Films with (110) faces: density of states near the Fermi level, mean nearest-neighbour distance, surface energy and work function

I calculated the density of states near the Fermi level, mean nearest-neighbour distance, surface energy and work function for 11 films with (110) faces with LDA, using the unnamed code, and list the results below.

```json
[
  {"crystal": "NiSiAs(110)", "crystal structure": "half-Heusler", "film": "3.9 Å", "DOS within 0.2 eV of the Fermi level (states/eV per atom)": 0.69, "mean nearest-neighbour distance (Å)": 2.28, "surface energy (J/m²)": 0.992, "work function (eV)": 5.017},
  {"crystal": "Ni3Sn2Sb2(110)", "crystal structure": "C2/m", "film": "11.3 Å", "DOS within 0.2 eV of the Fermi level (states/eV per atom)": 0.36, "mean nearest-neighbour distance (Å)": 2.49, "surface energy (J/m²)": 1.088, "work function (eV)": 4.592},
  {"crystal": "LaNiSi(110)", "crystal structure": "I4_1md", "film": "7.3 Å", "DOS within 0.2 eV of the Fermi level (states/eV per atom)": 0.68, "mean nearest-neighbour distance (Å)": 2.45, "surface energy (J/m²)": 1.376, "work function (eV)": 3.641},
  {"crystal": "Au(110)", "crystal structure": "fcc", "film": "5.7 Å", "DOS within 0.2 eV of the Fermi level (states/eV per atom)": 0.35, "mean nearest-neighbour distance (Å)": 2.74, "surface energy (J/m²)": 1.399, "work function (eV)": 5.382},
  {"crystal": "Ti2InAg(110)", "crystal structure": "P4mm", "film": "9.3 Å", "DOS within 0.2 eV of the Fermi level (states/eV per atom)": 1.22, "mean nearest-neighbour distance (Å)": 2.67, "surface energy (J/m²)": 1.455, "work function (eV)": 4.358},
  {"crystal": "ThS(110)", "crystal structure": "rock salt", "film": "10.0 Å", "DOS within 0.2 eV of the Fermi level (states/eV per atom)": 0.96, "mean nearest-neighbour distance (Å)": 2.78, "surface energy (J/m²)": 1.573, "work function (eV)": 3.282},
  {"crystal": "TiAg(110)", "crystal structure": "P4/nmm", "film": "6.0 Å", "DOS within 0.2 eV of the Fermi level (states/eV per atom)": 1.21, "mean nearest-neighbour distance (Å)": 2.73, "surface energy (J/m²)": 1.973, "work function (eV)": 4.358},
  {"crystal": "RuSi(110)", "crystal structure": "CsCl type", "film": "10.2 Å", "DOS within 0.2 eV of the Fermi level (states/eV per atom)": 0.38, "mean nearest-neighbour distance (Å)": 2.46, "surface energy (J/m²)": 2.002, "work function (eV)": 5.238},
  {"crystal": "Al2CoNi(110)", "crystal structure": "P4/mmm", "film": "5.9 Å", "DOS within 0.2 eV of the Fermi level (states/eV per atom)": 0.60, "mean nearest-neighbour distance (Å)": 2.39, "surface energy (J/m²)": 2.167, "work function (eV)": 5.017},
  {"crystal": "Ti2Ag(110)", "crystal structure": "I4/mmm", "film": "12.1 Å", "DOS within 0.2 eV of the Fermi level (states/eV per atom)": 1.35, "mean nearest-neighbour distance (Å)": 2.73, "surface energy (J/m²)": 2.198, "work function (eV)": 4.128},
  {"crystal": "Fe3CoB2(110)", "crystal structure": "Fmm2", "film": "7.0 Å", "DOS within 0.2 eV of the Fermi level (states/eV per atom)": 0.87, "mean nearest-neighbour distance (Å)": 2.01, "surface energy (J/m²)": 3.432, "work function (eV)": 4.835}
]
```

On the whole, the density of states near the Fermi level falls as the work function rises, though not for every pair. The tendency does not hold for NiSiAs(110) and Ni3Sn2Sb2(110). Although NiSiAs(110) has the larger work function, 5.017 eV compared with 4.592 eV, its density of states near the Fermi level of 0.69 states/eV per atom is higher than the 0.36 states/eV per atom of Ni3Sn2Sb2(110). Another case I noted: the work function of Ti2InAg(110) is larger than that of LaNiSi(110) (4.358 eV and 3.641 eV), while its density of states near the Fermi level, at 1.22 states/eV per atom, is higher than the 0.68 states/eV per atom I obtained for LaNiSi(110). Of all entries, Au(110) shows the largest work function (5.382 eV) and ThS(110) the smallest (3.282 eV).